Films that contain oxygen: mean nearest-neighbour distance, density of states near the Fermi level, surface energy and work function

For 7 films that contain oxygen I calculated mean nearest-neighbour distance, density of states near the Fermi level, surface energy and work function with LDA. The runs were done in GPAW, and the results are in the table.

```
crystal        crystal structure    film  mean nearest-neighbour distance (Å)  DOS within 0.2 eV of the Fermi level (states/eV per atom)  surface energy (J/m²)  work function (eV)
V2CO(11-20)                 R-3m   4.4 Å                               1.9559                                                        0.8                  2.929                 4.3
TiO(10-10)                 P-62m  15.6 Å                               1.9872                                                        0.4                  2.385                 3.9
MoO2(001)               P4_2/mnm   6.7 Å                               1.8940                                                        0.2                  1.907                 4.2
TaNbW2O8(010)               Cmmm   3.5 Å                               1.9400                                                        0.5                  1.687                 5.2
VO2(100)                P4_2/mnm   6.8 Å                               1.7869                                                        0.9                  1.016                 5.9
TiNbO4(100)                 Cmmm  13.1 Å                               1.8858                                                        0.5                  0.952                 5.0
CuO(10-10)              wurtzite  10.8 Å                               1.8617                                                        1.0                  0.745                 6.1
```

The work function of CuO(10-10) is the largest in the set (6.1 eV), and that of TiO(10-10) is the smallest (3.9 eV). Sorting by work function roughly sorts by density of states near the Fermi level as well, with a larger work function usually meaning a higher density of states near the Fermi level. TaNbW2O8(010) and V2CO(11-20) do not fit the tendency. The work function of TaNbW2O8(010) is larger (5.2 eV against 4.3 eV), while its density of states near the Fermi level is lower (0.5 states/eV per atom against 0.8 states/eV per atom).